## Values of effective hole mass and density in crystals that contain arsenic

Calculations with PBE in the unnamed plane-wave code supplied the effective hole mass and density of the 8 crystals that contain arsenic shown in the table.

```
crystal               hole mass (mₑ)  density (g/cm³)
GaInAsP (I2_12_12_1)           0.083            4.838
ZnGeAsP (P-4)                  0.104            4.619
AlGa2In2As2P3 (Cm)             0.138            4.414
Al2In2AsP3 (Cm)                0.198            3.875
Al6As5P (Cm)                   0.248            3.410
RuAs2 (Pnnm)                   0.287            8.093
Al6As5P (P31m)                 0.300            3.410
Ta2SbAsO8 (Pnn2)               3.245            6.824
```

The effective hole mass does not follow the density in any evident manner here. Of all entries, the largest effective hole mass belongs to Ta2SbAsO8 (3.245 mₑ) and the smallest effective hole mass to GaInAsP (0.083 mₑ).